**Films with (11-20) faces: electron affinity, minimum direct gap and ionisation energy**

The following table collects calculated electron affinity, minimum direct gap and ionisation energy for 16 films with (11-20) faces. We obtain them with HSE06@PBE in GPAW 26.7.0. The crystal structures come from an earlier relaxation with r2SCAN.

| crystal | crystal structure | film | electron affinity (eV) | minimum direct gap (eV) | ionisation energy (eV) |
|---|---|---|---|---|---|
| NaSbO3(11-20) | R-3 | 8.0 Å | 4.536 | 3.71 | 8.2 |
| CdZnS2(11-20) | P3m1 | 3.9 Å | 3.332 | 3.72 | 7.0 |
| ZnS(11-20) | wurtzite | 5.8 Å | 3.116 | 3.92 | 7.0 |
| AlInO3(11-20) | R3m | 9.7 Å | 3.976 | 3.02 | 6.9 |
| Zn2BeSeS2(11-20) | P3m1 | 5.6 Å | 3.455 | 3.36 | 6.7 |
| Cd2SeS(11-20) | P3m1 | 4.2 Å | 3.547 | 3.11 | 6.7 |
| ZnCdSe2(11-20) | P3m1 | 8.2 Å | 3.833 | 2.61 | 6.4 |
| MgZnO2(11-20) | P-6m2 | 5.2 Å | 3.211 | 3.98 | 6.2 |
| InAlN2(11-20) | P3m1 | 8.3 Å | 4.191 | 1.80 | 6.0 |
| Ga3AlAs4(11-20) | P3m1 | 4.0 Å | 3.427 | 2.58 | 6.0 |
| GaInP2(11-20) | P3m1 | 8.0 Å | 3.462 | 2.44 | 5.8 |
| Li2S(11-20) | P6_3/mmc | 3.9 Å | 1.505 | 3.88 | 5.4 |
| NaYS2(11-20) | R-3m | 5.9 Å | 2.303 | 2.89 | 5.2 |
| SiGe(11-20) | wurtzite | 9.9 Å, H-capped | 2.984 | 2.46 | 4.9 |
| LiBC(11-20) | P6_3/mmc | 6.9 Å | 3.030 | 1.73 | 4.8 |
| Cs2O(11-20) | R-3m | 6.2 Å | 1.364 | 2.07 | 3.4 |

As a rule, the ionisation energy is higher where the electron affinity is larger. Compare InAlN2(11-20) with CdZnS2(11-20): the electron affinity is 4.191 eV for InAlN2(11-20) and 3.332 eV for CdZnS2(11-20), while the ionisation energy is 6.0 eV and 7.0 eV. So the crystal with the larger electron affinity here has the lower ionisation energy.

The smallest electron affinity belongs to Cs2O(11-20) (1.364 eV), the largest electron affinity to NaSbO3(11-20) (4.536 eV). The mean electron affinity is 3.876 eV among the 3 crystals that contain indium, compared with 3.049 eV among the others.